Calculations with vdW-DF-cx in SIESTA gave the minimum optical phonon frequency, volume per atom and maximum zone-centre phonon frequency without LO shift of the 10 crystals of two elements shown below. Mean atomic mass is determined by the formula and was not calculated.

```
crystal           min. optical phonon at Γ (cm⁻¹)  volume per atom (Å³)  max. phonon at Γ, no LO shift (cm⁻¹)  mean atomic mass (u)
TaSn (P6_3/mmc)                            -48.44                 27.04                                 231.7                 149.8
K3Sb (P6_3/mmc)                             44.20                 42.28                                 139.2                  59.8
Na3Sb (P6_3/mmc)                            49.29                 29.93                                 206.0                  47.7
SnO2 (P4_2/nmc)                             74.96                 11.77                                 682.5                  50.2
LaAu3 (Fm-3m)                               82.87                 21.69                                 146.3                 182.5
HfO2 (P4_2/nmc)                             86.46                 11.04                                 676.0                  70.2
SnS2 (CdI2 type)                           198.72                 22.70                                 328.3                  60.9
PtS2 (CdI2 type)                           290.34                 17.51                                 339.0                  86.4
WS2 (R3m)                                  295.10                 17.67                                 431.4                  82.7
BN (Fmm2)                                  702.74                  8.68                                1388.2                  12.4
```

The minimum optical phonon frequency ranges from -48.44 cm⁻¹ for TaSn to 702.74 cm⁻¹ for BN. A larger volume per atom generally goes with a lower minimum optical phonon frequency. An exception is SnS2. With a larger volume per atom than SnO2 (22.70 Å³ and 11.77 Å³), it has the higher minimum optical phonon frequency (198.72 cm⁻¹ and 74.96 cm⁻¹). Imaginary phonon frequencies are listed here as negative values. A structure with one or more of them is not stable in this form.